## Point defects in crystals that contain lithium compared by change in volume per atom, substitution energy and distance to the site's neighbours

For 10 point defects in crystals that contain lithium, the change in volume per atom, substitution energy and distance to the site's neighbours were calculated with MACE-MPA-0, using MACE 0.3.16. The results are collected in the table that follows.

| crystal | crystal structure | defect | change in volume (%) | substitution energy (eV) | mean distance to neighbours (Å) |
|---|---|---|---|---|---|
| LiCdC12 | P6/mmm | In-doped, cell of 56 atoms | -5.2 | 0.175 | 3.668 |
| LiCl | R-3m | Cd-doped, +1% biaxial strain in the (111) plane, cell of 32 atoms | -0.8 | 2.615 | 2.644 |
| Li2ZnSnSe4 | I-4 | Fe-doped, cell of 32 atoms | -0.6 | 1.394 | 2.415 |
| LiPd2Sn | Heusler | Pt-doped, cell of 32 atoms | 0.0 | 0.021 | 2.745 |
| LiMg2Pt | R-3m | Au-doped, +2% biaxial strain in the (111) plane, cell of 32 atoms | 0.1 | -0.382 | 2.799 |
| Li7NbO6 | R3 | Zn-doped, cell of 28 atoms | 1.3 | 2.494 | 2.110 |
| BaLiP | P-62m | Ge-doped, cell of 27 atoms | 1.6 | 1.291 | 3.016 |
| Li5NCl2 | R-3m | C-doped, cell of 32 atoms | 2.2 | 3.957 | 2.163 |
| LiZnFe2As2 | P4mm | In-doped, cell of 24 atoms | 2.6 | 1.404 | 2.795 |
| LiFeAs | P4/nmm | Sn-doped, cell of 24 atoms | 2.8 | 1.499 | 2.573 |

A higher substitution energy usually goes along with a smaller distance to the site's neighbours, although the pattern is not strict. The trend fails for In-doped LiCdC12 against Au-doped LiMg2Pt: In-doped LiCdC12 leads in substitution energy (0.175 eV against -0.382 eV), but its distance to the site's neighbours is larger (3.668 Å against 2.799 Å). A further departure from the trend concerns Cd-doped LiCl and Fe-doped Li2ZnSnSe4. Although the substitution energy of Cd-doped LiCl is higher, at 2.615 eV compared with 1.394 eV, its distance to the site's neighbours is larger, with 2.644 Å against 2.415 Å for Fe-doped Li2ZnSnSe4.

These energies describe neutral defects, where atoms are exchanged with the pure elements.